Computed values for point defects in crystals that contain selenium: maximum atomic spin moment and gap between filled and empty levels

The following data cover 6 point defects in crystals that contain selenium. Their maximum atomic spin moment and gap between filled and empty levels were calculated with PBEsol, using VASP 6.6.1.

| crystal | crystal structure | defect | max. spin moment of an atom (μB) | gap between filled and empty levels (eV) |
|---|---|---|---|---|
| Zn2SeS | P-4m2 | 6.25% Mn | 4.149 | 1.264 |
| As2Se3 | – | As vacancy, sheet, cell of 29 atoms | 0.297 | 0.290 |
| ZnHgSeSO8 | Pm | N-doped, cell of 24 atoms | 0.558 | 0.271 |
| Ga2Se3 | Cc | Ga vacancy (site 2 of 2), cell of 29 atoms | 0.189 | 0.000 |
| WTeSe | – | In-doped, sheet, cell of 36 atoms | 0.097 | 0.000 |
| Sb2Te2Se | – | Sb vacancy, sheet, cell of 34 atoms | 0.055 | 0.000 |

Crystals with a larger gap between filled and empty levels tend to have a larger maximum atomic spin moment as well. One departure from the tendency involves the As vacancy in As2Se3 and N-doped ZnHgSeSO8. Although the As vacancy in As2Se3 has the larger gap between filled and empty levels of the two, at 0.290 eV against 0.271 eV, its maximum atomic spin moment of 0.297 μB is smaller than the 0.558 μB of N-doped ZnHgSeSO8.